### Table of minimum direct gap and effective hole mass for crystals that contain boron

This table holds the minimum direct gap and effective hole mass that I calculated for 7 crystals that contain boron. The calculations were done with PBEsol in Quantum ESPRESSO.

```
crystal          minimum direct gap (eV)  hole mass (mₑ)
Ga2BP3 (I-4m2)                     0.561            0.23
B3P2N (Imm2)                       0.900            0.28
Ga2BN3 (R3)                        2.586            0.62
AlBN2 (Pca2_1)                     4.322            0.66
AlGaB4N6 (Pm)                      2.753            0.80
AlInB2N4 (P3m1)                    0.922            0.85
YScB2O6 (R-3)                      4.594            1.58
```

Of all the crystals, YScB2O6 has the largest minimum direct gap, at 4.594 eV, and Ga2BP3 has the smallest, at 0.561 eV. Crystals with a larger effective hole mass mostly have a larger minimum direct gap as well. This does not hold for AlInB2N4 and AlBN2. Although AlInB2N4 has the larger effective hole mass (0.85 mₑ against 0.66 mₑ), its minimum direct gap of 0.922 eV is smaller than that of AlBN2, 4.322 eV.